This table collects calculated change in volume per atom, substitution energy and distance to the site's neighbours for 12 point defects in crystals that contain calcium, obtained with SevenNet-0 as implemented in SevenNet 0.13.0.

```
crystal,crystal structure,defect,change in volume (%),substitution energy (eV),mean distance to neighbours (Å)
Ca3InO,Pm-3m,"Cd-doped, cell of 35 atoms",0.03,1.164,2.8468
Ca3PbF8,Pm-3m,"O-doped, cell of 24 atoms",-0.40,3.430,2.6657
CaCu2O3,Pmmn,"F-doped, cell of 48 atoms",0.46,-1.002,2.0556
CaHg,CsCl type,"Ga-doped, cell of 32 atoms",-0.49,0.198,3.2299
Ca2Mg3Si,R-3m,"Al-doped, cell of 24 atoms",1.39,0.199,3.0177
CaMg3H8,Immm,"Au-doped, cell of 24 atoms",-0.56,1.573,1.7070
CaCuO2,P4/mmm,"S-doped, cell of 32 atoms",3.72,2.418,2.0862
Ca3SnO,Pm-3m,"H-doped, cell of 35 atoms",0.72,5.101,2.5415
CaCdC2O6,R-3,"B-doped, cell of 40 atoms",0.57,-1.224,1.3833
Ca2ZnP2,I4/mmm,"Ag-doped, cell of 25 atoms",-1.97,3.132,2.7904
CaF2,fluorite,"O-doped, cell of 48 atoms",0.06,3.562,2.3519
CaTiSiO5,C2/c,"Na-doped, cell of 32 atoms",0.90,4.174,2.5385
```

For substitution energy, the extremes are H-doped Ca3SnO with 5.101 eV and B-doped CaCdC2O6 with -1.224 eV. Between distance to the site's neighbours and substitution energy, the table shows no evident trend.

All defects here carry no charge. Their energies refer to atoms exchanged with the pure elements.